The table below holds band gap and volume per atom for 12 crystals that contain chlorine. All values were calculated with r2SCAN using the unnamed plane-wave code.

| crystal | structure | band gap (eV) | volume per atom (Å³) |
|---|---|---|---|
| NiCl | CsCl type | 0.0 | 14.31 |
| NaSnCl3 | cubic perovskite | 0.9 | 33.79 |
| AgCl | CsCl type | 1.2 | 19.56 |
| AgCl | NiAs type | 1.5 | 21.53 |
| KAgCl2 | R-3m | 3.1 | 25.44 |
| KCl | P6/mmm | 4.2 | 33.97 |
| Cs2NaScCl6 | Fm-3m | 4.4 | 29.05 |
| KCl | zinc blende | 5.3 | 43.14 |
| H7ClO3 | Cc | 5.9 | 9.52 |
| NaCl | rock salt | 6.0 | 22.04 |
| SrCl2 | fluorite | 6.0 | 28.52 |
| LiCl | rock salt | 7.3 | 16.70 |

In this set, band gap does not follow volume per atom in any clear way. Similar volume per atom, different band gap: NaSnCl3 (33.79 Å³, 0.9 eV) and KCl (P6/mmm) (33.97 Å³, 4.2 eV). LiCl has the largest band gap in the table, 7.3 eV. NiCl has the smallest, 0.0 eV.